**Calculated density, Debye temperature and shear modulus for crystals that contain antimony**

For 13 crystals that contain antimony the table gives density, Debye temperature and shear modulus. The numbers were calculated with PET-OMAD-S, run in UPET 0.3.1. Mean atomic mass is read off the composition, so it is not a result of the runs.

```
crystal,structure,density (g/cm³),elastic Debye temperature (K),shear modulus (GPa),mean atomic mass (u)
AlGa3In2Sb6,P31m,5.42,217,22.6,99.70
RuSb2,Pnnm,9.08,337,72.0,114.86
Ga3SbAsP,P3m1,5.12,298,34.4,72.80
GaInSb2,R-3m,7.04,174,16.4,107.02
ScSbS2,C2/c,4.18,221,14.6,57.71
LuNiSb,half-Heusler,9.89,287,54.2,118.47
Mg3Sb2,C2/m,4.09,246,19.4,63.29
ZnSiSb2,P3m1,5.13,216,19.4,84.25
ZnAlSbTe,R3m,4.97,252,26.8,85.43
Ba4BiSb,P4/mmm,5.77,147,13.9,146.68
Sc4SbAs3,Pm-3m,5.18,350,44.1,65.79
Ga2In2Sb3P,Cmm2,5.47,221,22.7,95.67
Al4Sb3As,R3m,4.13,291,29.1,68.52
```

Crystals with a higher shear modulus tend to have a higher Debye temperature as well, though not in every case. Compare ZnSiSb2 and ScSbS2. The shear modulus of ZnSiSb2 is higher (19.4 GPa against 14.6 GPa), but its Debye temperature is lower (216 K against 221 K). A further case that does not fit is LuNiSb against Ga3SbAsP. Here LuNiSb has the higher shear modulus, 54.2 GPa to 34.4 GPa, but its Debye temperature is lower, 287 K to 298 K. Looking at shear modulus, the range runs from 13.9 GPa for Ba4BiSb up to 72.0 GPa for RuSb2.